This table holds calculated formation energy, mean nearest-neighbour distance and density for 11 crystals of space group Pa-3. The method is rev-vdW-DF2, and the program is VASP. Mean atomic mass is given for reference. It is determined by the formula, not computed.

```
crystal  formation energy (eV/atom)  mean nearest-neighbour distance (Å)  mean atomic mass (u)  density (g/cm³)
SiSe2                         -0.02                                2.536                    62              5.2
GeS2                          -0.08                                2.465                    46              4.2
GeSe2                         -0.10                                2.556                    77              5.1
FeTe2                         -0.19                                2.580                   104              8.4
CoTe2                         -0.20                                2.587                   105              8.4
PdSe2                         -0.27                                2.511                    88              7.3
WS2                           -0.31                                2.421                    83              8.0
CrS2                          -0.67                                2.355                    39              4.2
RuS2                          -0.74                                2.266                    55              6.1
TaS2                          -0.78                                2.481                    82              7.3
TiS2                          -1.18                                2.453                    37              3.5
```

The mean nearest-neighbour distance ranges from 2.266 Å for RuS2 up to 2.587 Å for CoTe2. Crystals with a larger mean nearest-neighbour distance mostly have a higher mean atomic mass too. Compare SiSe2 and WS2. The mean nearest-neighbour distance of SiSe2 is larger, 2.536 Å against 2.421 Å, but its mean atomic mass is lower: 62 u against 83 u.